Mean nearest-neighbour distance and lattice parameter c across crystals of space group C2/m that contain sulfur

What follows is a table of 6 crystals of space group C2/m that contain sulfur. The mean nearest-neighbour distance and lattice parameter c in it were calculated at the CHGNet 0.3.0 level with the chgnet package.

```
crystal  mean nearest-neighbour distance (Å)  c (Å)
AlGaS3                                 2.320   6.93
Cd6SeS5                                2.727   7.83
Ge6SeS5                                2.538   7.91
Ti4FeS8                                2.347   8.03
Sn6SeS5                                2.905   8.32
Pb7SeS6                                2.948  10.48
```

The lattice parameter c ranges from 6.93 Å for AlGaS3 up to 10.48 Å for Pb7SeS6. As a rough rule, crystals with a larger lattice parameter c here also tend to have a larger mean nearest-neighbour distance, though not in every case. For Ti4FeS8 and Cd6SeS5, the lattice parameter c is 8.03 Å and 7.83 Å, and the mean nearest-neighbour distance is 2.347 Å and 2.727 Å. Here the crystal with the larger lattice parameter c has the smaller mean nearest-neighbour distance, against the tendency.